Data set of Young's modulus and elastic constant C44 for crystals of space group P3m1

Each row of the table is one of 12 crystals of space group P3m1, and the columns give the Young's modulus and elastic constant C44. All values come from calculations with PBEsol, run in the unnamed code.

| crystal | Young's modulus (GPa) | C44 (GPa) |
|---|---|---|
| CuAgBr2 | 19.7 | 5 |
| In4SbAs2P | 62.2 | 20 |
| AlGa3In2Sb6 | 63.4 | 20 |
| AlGaAg2S4 | 83.5 | 21 |
| GaInAs2 | 79.8 | 26 |
| Al6SbAs3P2 | 96.2 | 30 |
| Ge2Sn3C | 84.8 | 31 |
| Al6SbAs5 | 94.5 | 33 |
| Si11C | 147.2 | 56 |
| HfNbV2N4 | 458.9 | 150 |
| WSiN2 | 327.2 | 154 |
| NbMo2CN2 | 538.6 | 194 |

In most cases, a crystal whose Young's modulus is higher also has an elastic constant C44 that is higher, although there are exceptions. Compare AlGaAg2S4 with GaInAs2. Although AlGaAg2S4 has the higher Young's modulus (83.5 GPa, against 79.8 GPa for GaInAs2), its elastic constant C44 of 21 GPa is lower than the 26 GPa of GaInAs2. Among the crystals, 3 contain nitrogen. Their mean Young's modulus is 441.6 GPa, compared with 81.3 GPa for the others.

Not every crystal here is known to be makeable. Calculations like these cannot settle that, and some of the crystals exist only on paper.